A table of crystals of three elements with their mean nearest-neighbour distance and density

For 12 crystals of three elements, the mean nearest-neighbour distance and density were calculated with SevenNet-0, using SevenNet, and are collected in the table that follows. Unlike the other columns, the mean atomic mass is not calculated but obtained from the formula of each crystal.

```
crystal           mean nearest-neighbour distance (Å)  density (g/cm³)  mean atomic mass (u)
MgSeO4 (Cmcm)                                  1.7304              3.6                 27.88
YBO3 (R-3c)                                    1.8745              5.7                 29.54
Al8SbP7 (Cm)                                   2.3866              2.7                 34.65
NiCu5O8 (R-3m)                                 1.9416              5.8                 36.03
Li2ICl (P4/mmm)                                2.7889              3.2                 44.06
Zr3HfO8 (Pmmm)                                 2.2109              7.1                 48.35
Ni3IrSi8 (Cmmm)                                2.3529              5.9                 49.41
Al3Co2Rh (P-3m1)                               2.4796              6.7                 50.29
SiSnC (P3m1)                                   2.1234              5.1                 52.94
CsBiF4 (R-3m)                                  2.4475              5.7                 69.65
ZnCuTe2 (P3m1)                                 2.6023              5.7                 96.03
CdPb5S6 (C2/m)                                 2.8486              7.1                111.73
```

A higher mean atomic mass is generally accompanied by a larger mean nearest-neighbour distance in this table. One exception is SiSnC. Its mean atomic mass of 52.94 u exceeds the 44.06 u of Li2ICl, while its mean nearest-neighbour distance, at 2.1234 Å, is smaller than that of Li2ICl, at 2.7889 Å. Of the crystals in the table, CdPb5S6 has the largest mean nearest-neighbour distance, at 2.8486 Å, and MgSeO4 the smallest, at 1.7304 Å.